### Calculated minimum direct gap and ionisation energy for films with (001) faces that contain oxygen

Here I have collected minimum direct gap and ionisation energy for 11 films with (001) faces that contain oxygen. All values were calculated with PBE, using CP2K. These calculations start from structures relaxed earlier with PBEsol.

| crystal | crystal structure | film | minimum direct gap (eV) | ionisation energy (eV) |
|---|---|---|---|---|
| TiO2(001) | Pnma | 18.0 Å | 2.8 | 6.6 |
| ZrTiO4(001) | I4_1/a | 10.4 Å | 3.2 | 7.4 |
| Hf3SnO8(001) | Immm | 6.8 Å | 3.2 | 7.7 |
| SnO2(001) | Pa-3 | 7.7 Å | 0.7 | 7.4 |
| Zn2Te3O8(001) | C2/c | 5.8 Å | 3.3 | 5.8 |
| ZnWO4(001) | P2/c | 7.4 Å | 2.2 | 7.6 |
| Al2SiO5(001) | Cmcm | 13.6 Å | 4.8 | 7.9 |
| NbAlO4(001) | C2/m | 18.5 Å | 3.3 | 6.9 |
| SrHfO3(001) | Pnma | 5.7 Å | 3.2 | 5.2 |
| Sc2TaNbO8(001) | Immm | 10.3 Å | 2.1 | 7.0 |
| Ag2CO3(001) | P2_1/m | 9.8 Å | 1.3 | 6.2 |

The minimum direct gap is largest for Al2SiO5(001), with 4.8 eV, and smallest for SnO2(001), with 0.7 eV. There is no clear link between minimum direct gap and ionisation energy in this set.